### The work function and density of states near the Fermi level of films with (100) faces

The table lists the work function and density of states near the Fermi level of 17 films with (100) faces. The values were calculated with LDA in Quantum ESPRESSO.

```
crystal        crystal structure                     film  work function (eV)  DOS within 0.2 eV of the Fermi level (states/eV per atom)
Ru5Si3(100)                 Pbam                   10.4 Å                 4.8                                                      0.881
Ag2PdSn(100)                Pmmn                    7.0 Å                 4.9                                                      0.382
PdS2(100)                   Pbca                    8.3 Å                 5.6                                                      0.276
Cu2IN(100)                 I-4m2                    5.3 Å                 5.4                                                      0.585
NiRu(100)                   C2/m                    4.2 Å                 5.4                                                      1.732
Al2Cu(100)                I4/mcm                    5.9 Å                 4.7                                                      0.397
TaWMo(100)                  Fmm2                    7.9 Å                 4.4                                                      0.958
TaNb2W3(100)                   –  10 Å, Ta at the surface                 4.3                                                      1.196
NiSi(100)                   Pnma                   10.1 Å                 5.0                                                      0.423
WP(100)                     Pnma                    5.7 Å                 5.3                                                      0.538
SrScSi2(100)                   –   9 Å, Sc at the surface                 4.1                                                      1.135
Ni5Pd2(100)                 C2/m                    4.2 Å                 5.2                                                      1.845
Nb2W2Mo(100)                C2/m                    6.5 Å                 3.8                                                      1.032
InPt2As(100)              Pmn2_1                    7.4 Å                 4.9                                                      0.378
Co4Ru3(100)                 C2/m                    8.2 Å                 5.2                                                      1.646
CrCoAs(100)               P4/nmm                    8.8 Å                 4.8                                                      1.035
TiNb2Al9(100)               C2/m                   20.4 Å                 4.5                                                      0.436
```

Among these crystals, the work function is largest for PdS2(100) and smallest for Nb2W2Mo(100). The values are 5.6 eV and 3.8 eV. Knowing the work function of a crystal in this table says little about its density of states near the Fermi level. The 3 crystals that contain niobium have a mean work function of 4.2 eV. The others have a mean of 5.0 eV.